Calculated ionisation energy and minimum direct gap for films with (10-10) faces

GPAW calculations with revPBE+D3(BJ) gave the ionisation energy and minimum direct gap of the 6 films with (10-10) faces set out in the table. The geometries used here come from an earlier relaxation with PBE.

| crystal | crystal structure | film | ionisation energy (eV) | minimum direct gap (eV) |
|---|---|---|---|---|
| Li4BrCl3(10-10) | – | 14 Å, Br at the surface | 6.502 | 5.066 |
| Li4Cl3F(10-10) | – | 14 Å, F at the surface | 6.689 | 6.152 |
| InP(10-10) | wurtzite | 10.9 Å | 5.035 | 1.098 |
| GaN(10-10) | wurtzite | 11.2 Å | 5.540 | 1.615 |
| LiCl(10-10) | – | 14 Å, Cl at the surface | 7.092 | 6.040 |
| Li4ICl3(10-10) | – | 14 Å, I at the surface | 5.433 | 3.701 |

Minimum direct gap runs from 1.098 eV for InP(10-10) up to 6.152 eV for Li4Cl3F(10-10). By and large, the ionisation energy rises with the minimum direct gap. Crystals whose minimum direct gap is larger tend to have an ionisation energy that is higher. Compare Li4Cl3F(10-10) and LiCl(10-10). Although Li4Cl3F(10-10) has the larger minimum direct gap (6.152 eV, with 6.040 eV for LiCl(10-10)), its ionisation energy is lower, at 6.689 eV against 7.092 eV.